# Fermi velocity, mean nearest-neighbour distance and density of states near the Fermi level of crystals of two elements

The Fermi velocity, mean nearest-neighbour distance and density of states near the Fermi level of 6 crystals of two elements were calculated with rSCAN in GPAW, and the results are collected in the following table. The mean atomic mass is not a result of the calculations but follows directly from the chemical formula.

<table>
<tr><th>crystal</th><th>structure</th><th>mean Fermi velocity (×10⁵ m/s)</th><th>mean nearest-neighbour distance (Å)</th><th>DOS within 0.2 eV of the Fermi level (states/eV per atom)</th><th>mean atomic mass (u)</th></tr>
<tr><td>TiAl</td><td>P4/mmm</td><td>4.0</td><td>2.81</td><td>0.8</td><td>37.42</td></tr>
<tr><td>NbS</td><td>NiAs type</td><td>5.5</td><td>2.52</td><td>0.7</td><td>62.48</td></tr>
<tr><td>ZrRu</td><td>CsCl type</td><td>7.1</td><td>2.82</td><td>0.3</td><td>96.15</td></tr>
<tr><td>HfRu</td><td>CsCl type</td><td>7.3</td><td>2.80</td><td>0.2</td><td>139.78</td></tr>
<tr><td>TiRu</td><td>CsCl type</td><td>7.4</td><td>2.66</td><td>0.2</td><td>74.47</td></tr>
<tr><td>LiAg</td><td>CsCl type</td><td>10.7</td><td>2.73</td><td>0.3</td><td>57.41</td></tr>
</table>

Along the series TiRu 0.2 states/eV per atom, ZrRu 0.3 states/eV per atom, HfRu 0.2 states/eV per atom, which descends one group of the periodic table, the density of states near the Fermi level shows no steady trend. A higher mean atomic mass is, for most entries, accompanied by a lower density of states near the Fermi level.

Compared with LiAg, NbS combines a higher mean atomic mass (62.48 u versus 57.41 u) with a higher density of states near the Fermi level (0.7 states/eV per atom versus 0.3 states/eV per atom), contrary to the tendency stated above. Averaged over the 3 crystals that contain ruthenium, the density of states near the Fermi level is 0.2 states/eV per atom. For the remaining crystals the mean is 0.6 states/eV per atom.